Calculated effective electron mass and band gap for 9 crystals that contain carbon are tabulated here. Method: PBEsol, program: GPAW 26.7.0. Mean atomic mass comes from the formula alone, not from the calculations.

| crystal | structure | electron mass (mₑ) | mean atomic mass (u) | band gap (eV) |
|---|---|---|---|---|
| YScC3N6 | Cm | 0.88 | 23 | 2.01 |
| Si2SnCO8 | P-4m2 | 0.76 | 26 | 3.19 |
| Si7PbC8 | F-43m | 0.51 | 31 | 1.46 |
| Si7GeC8 | F-43m | 0.31 | 23 | 1.33 |
| ScInC3N6 | Cm | 1.40 | 25 | 1.49 |
| ZrHfC2O8 | I-4m2 | 1.68 | 35 | 4.26 |
| Si4GeSn3C8 | R3m | 0.32 | 40 | 0.85 |
| K2MgC2O6 | R-3m | 1.09 | 20 | 4.07 |
| CsCSN | Pbcm | 1.02 | 48 | 3.99 |

As a rule, though not without exceptions, a crystal with a larger band gap also has a larger effective electron mass. Not every pair follows this. For Si2SnCO8 the band gap is 3.19 eV, for ScInC3N6 it is 1.49 eV, yet the effective electron mass of Si2SnCO8, at 0.76 mₑ, is smaller than the 1.40 mₑ of ScInC3N6.

The effective electron mass ranges from 0.31 mₑ for Si7GeC8 to 1.68 mₑ for ZrHfC2O8. Averaged over the 4 crystals that contain silicon, the effective electron mass is 0.47 mₑ, against 1.21 mₑ for the remaining ones.